# Computed density and volume per atom for a set of crystals of space group P2_13

Calculated values (TPSS, VASP) of the density and volume per atom are tabulated for 6 crystals of space group P2_13. The mean atomic mass is not a calculated result. It follows from the formula.

```
crystal  density (g/cm³)  mean atomic mass (u)  volume per atom (Å³)
FeSi                6.51                 41.97                  10.7
RuSi                8.25                 64.58                  13.0
MgPt               11.21                109.69                  16.3
AlPt               12.58                111.03                  14.7
BeAu               13.23                102.99                  12.9
ZnPt               14.91                130.23                  14.5
```

Where the volume per atom is larger, the mean atomic mass is mostly higher too. Against the tendency, the mean atomic mass of MgPt is lower than that of ZnPt (109.69 u against 130.23 u), although MgPt has the larger volume per atom (16.3 Å³ against 14.5 Å³). A mean volume per atom of 15.2 Å³ is found for the 3 crystals that contain platinum, against 12.2 Å³ for the rest. RuSi (volume per atom 13.0 Å³, mean atomic mass 64.58 u) and BeAu (volume per atom 12.9 Å³, mean atomic mass 102.99 u) match in the one property but not in the other. Of all entries, the volume per atom is largest for MgPt, at 16.3 Å³, and smallest for FeSi, at 10.7 Å³.